# Table of density and effective hole mass, crystals that contain antimony

This table holds calculated density and effective hole mass for 10 crystals that contain antimony. The calculations used PBE+D3(BJ) as implemented in VASP.

| crystal | density (g/cm³) | hole mass (mₑ) |
|---|---|---|
| LiSbNF (R3m) | 4.714 | 1.669 |
| Sb8Se3S9 (Pm) | 5.161 | 0.910 |
| InSbI6 (R3) | 5.252 | 1.173 |
| Sb8Te4SeS7 (Pm) | 5.600 | 0.513 |
| Sb4Se3SI4 (Pm) | 5.775 | 1.001 |
| Bi2Sb2TeS5 (Cm) | 6.064 | 0.602 |
| BiSbSe2Br2 (P2_1/m) | 6.243 | 0.677 |
| InBi2SbSe6 (Cm) | 6.921 | 0.470 |
| Bi3SbTe3Se2S (Cm) | 7.296 | 0.131 |
| AgSbO2 (P4mm) | 7.401 | 0.652 |

LiSbNF sits at the bottom in density with 4.714 g/cm³. AgSbO2 sits at the top with 7.401 g/cm³. A larger effective hole mass mostly goes with a lower density in this table. One case against the trend: for BiSbSe2Br2 the effective hole mass is 0.677 mₑ and the density is 6.243 g/cm³, for Sb8Te4SeS7 the effective hole mass is 0.513 mₑ and the density is 5.600 g/cm³. The larger effective hole mass here comes with the higher density. The 4 crystals that contain bismuth have a mean density of 6.631 g/cm³, the others one of 5.651 g/cm³.